Films with (001) faces: work function and density of states near the Fermi level

We calculated the work function and density of states near the Fermi level of 15 films with (001) faces. The method was r2SCAN, and the program was VASP. The geometries used here come from an earlier relaxation with PBEsol.

| crystal | crystal structure | film | work function (eV) | DOS within 0.2 eV of the Fermi level (states/eV per atom) |
|---|---|---|---|---|
| MnAu2(001) | I4/mmm | 4.3 Å | 4.653 | 0.277 |
| ZrSi2(001) | Cmcm | 7.3 Å | 4.343 | 0.363 |
| CoCu2(001) | I4/mmm | 11.0 Å | 4.484 | 0.711 |
| Ir(001) | fcc | 11.5 Å | 5.657 | 0.929 |
| LaMg2Ni(001) | Cmcm | 12.4 Å | 3.253 | 0.467 |
| Al2Cu3(001) | C2/m | 5.2 Å | 4.564 | 0.322 |
| Ti3CN2(001) | Immm | 13.5 Å | 2.818 | 0.374 |
| IrTe2(001) | C2/m | 8.8 Å | 4.629 | 0.289 |
| NiS2(001) | Pa-3 | 11.0 Å | 4.974 | 0.665 |
| Cu(001) | fcc | 7.1 Å | 4.583 | 0.346 |
| TiNi3Si4(001) | – | 11 Å, Ti at the surface | 3.967 | 0.506 |
| HfSi2(001) | – | 9 Å, Hf at the surface | 4.398 | 0.325 |
| ZrB12(001) | Fm-3m | 3.7 Å | 6.055 | 0.477 |
| Nb5Te4(001) | I4/m | 3.6 Å | 4.095 | 0.517 |
| AuSn4(001) | Ccce | 6.4 Å | 4.163 | 0.370 |

Of all crystals listed, ZrB12(001) has the largest work function (6.055 eV). Ti3CN2(001) has the smallest work function (2.818 eV). Knowing the work function of a crystal in this table does not help predict its density of states near the Fermi level. In work function, CoCu2(001) and Al2Cu3(001) are almost the same, with 4.484 eV and 4.564 eV. In density of states near the Fermi level, they differ markedly, with 0.711 states/eV per atom and 0.322 states/eV per atom.